Values of band gap and formation energy in a set of crystals of space group Cmcm

All entries in the table come from r2SCAN+D3(BJ) calculations in GPAW 26.7.0 and give the band gap and formation energy of 11 crystals of space group Cmcm. Such calculations leave open whether all of these crystals can be made. Several are so far only on paper.

```
crystal    band gap (eV)  formation energy (eV/atom)
CuBiTeCl2          1.332                       -0.61
ZrTe5              0.000                       -0.57
AgBiSCl2           1.330                       -0.81
NbCuSe2O7          0.308                       -1.35
CuSe               0.000                       -0.16
TaSe5              0.000                       -0.44
TaPtTe5            0.000                       -0.40
NbAgSe2O7          1.800                       -1.40
TiSe5              0.000                       -0.64
CuBiSCl2           0.783                       -0.79
LiBiSCl2           2.720                       -1.33
```

The formation energy is highest for CuSe, at -0.16 eV/atom, and lowest for NbAgSe2O7, at -1.40 eV/atom. In most cases, the higher the formation energy, the smaller the band gap. Compared with NbCuSe2O7, CuBiTeCl2 has a higher formation energy (-0.61 eV/atom versus -1.35 eV/atom) and yet a larger band gap (1.332 eV versus 0.308 eV). The formation energy of NbCuSe2O7 (-1.35 eV/atom) is close to that of LiBiSCl2 (-1.33 eV/atom), yet their band gap values differ clearly (0.308 eV and 2.720 eV).